**Band gaps of crystals of two elements**

Table lists 12 crystals of two elements with band gaps, calculated with RPBE in the unnamed code. Mean atomic mass is not a calculated result. It follows from the formula. RPBE usually gives band gaps below the measured values.

```
crystal	mean atomic mass (u)	band gap (eV)
BeO (wurtzite)	13	7.70
LiH (rock salt)	4	3.37
ZnS (P6_3mc)	49	2.05
Na2O (antifluorite)	21	1.83
BAs (zinc blende)	43	1.27
Be2C (antifluorite)	10	1.16
Cu3N (ReO3 type)	51	0.34
CsRe (zinc blende)	160	0.00
ZrC (rock salt)	52	0.00
AlNi (CsCl type)	43	0.00
MnAs (NiAs type)	65	0.00
LaN (rock salt)	76	0.00
```

Crystals with a larger band gap mostly have a lower mean atomic mass. Exception: ZnS has the larger band gap (2.05 eV vs 1.16 eV for Be2C), but its mean atomic mass is higher (49 u vs 10 u).